# The formation energy and volume per atom of crystals of space group Pm that contain germanium

Calculations with PBEsol in the unnamed code gave the formation energy and volume per atom of 11 crystals of space group Pm that contain germanium. The table below shows the results.

```
crystal	formation energy (eV/atom)	volume per atom (Å³)
Ge5SnTe6	-0.1199	27.1
SiGe2Sn	0.0668	24.7
Ge5SnSe6	-0.2711	22.8
Ag6MoGeS8	-0.2471	21.7
Ge5SnS6	-0.3086	20.3
PdPt3Ge4	-0.5170	16.1
PdPt3Si2Ge2	-0.6169	15.5
NiPd3SiGe3	-0.4904	14.8
Ni2Pt2SiGe3	-0.4812	14.4
Ni3Ru5Si2Ge2	-0.3198	12.5
Ni6Pt2Si3Ge	-0.5431	11.9
```

- Of the crystals in the table, Ge5SnTe6 has the largest volume per atom, at 27.1 Å³. Ni6Pt2Si3Ge has the smallest, at 11.9 Å³.
- Most crystals with a higher formation energy also show a larger volume per atom.
- Ni3Ru5Si2Ge2 and PdPt3Ge4 are an exception. Ni3Ru5Si2Ge2 has the higher formation energy (-0.3198 eV/atom against -0.5170 eV/atom). Yet its volume per atom is smaller, at 12.5 Å³ against 16.1 Å³.